Crystals that contain zinc, computed volume per atom, elastic constant C12, elastic constant C11 and Poisson's ratio

For 11 crystals that contain zinc, the volume per atom, elastic constant C12, elastic constant C11 and Poisson's ratio were calculated in UPET 0.3.1 with PET-OMat-S. The results are tabulated here.

<table>
<tr><th>crystal</th><th>volume per atom (Å³)</th><th>C12 (GPa)</th><th>C11 (GPa)</th><th>Poisson's ratio</th></tr>
<tr><td>Mg2ZnCdSe4 (P3m1)</td><td>26.9</td><td>37.10</td><td>71</td><td>0.3345</td></tr>
<tr><td>Mg3Zn2CdS6 (P3m1)</td><td>22.6</td><td>45.43</td><td>89</td><td>0.3306</td></tr>
<tr><td>Zn3Cd2TeS4 (R3m)</td><td>24.2</td><td>39.82</td><td>78</td><td>0.3279</td></tr>
<tr><td>LiLa2ZnIn2 (P-6m2)</td><td>26.6</td><td>29.00</td><td>78</td><td>0.3250</td></tr>
<tr><td>MgZnSe2 (I-42d)</td><td>25.3</td><td>41.05</td><td>68</td><td>0.3146</td></tr>
<tr><td>Na6ZnSe3S (P6_3mc)</td><td>24.4</td><td>23.17</td><td>43</td><td>0.3119</td></tr>
<tr><td>Mg2Zn5CdTe8 (R3m)</td><td>31.6</td><td>29.31</td><td>64</td><td>0.3101</td></tr>
<tr><td>CaZnSn2 (P4/mmm)</td><td>24.7</td><td>40.83</td><td>64</td><td>0.3075</td></tr>
<tr><td>Zn2CdHgTe4 (I-4)</td><td>32.9</td><td>31.28</td><td>52</td><td>0.3025</td></tr>
<tr><td>Zn2AlCo3 (I4/mmm)</td><td>11.8</td><td>50.51</td><td>303</td><td>0.2812</td></tr>
<tr><td>MgZn2Se2S (P-3m1)</td><td>19.0</td><td>43.13</td><td>109</td><td>0.2715</td></tr>
</table>

In this set, the volume per atom is no guide to the Poisson's ratio. Of the listed crystals, 5 contain cadmium. Their mean Poisson's ratio is 0.3211, against 0.3019 for the remainder. The highest Poisson's ratio belongs to Mg2ZnCdSe4, at 0.3345. The lowest Poisson's ratio belongs to MgZn2Se2S, at 0.2715.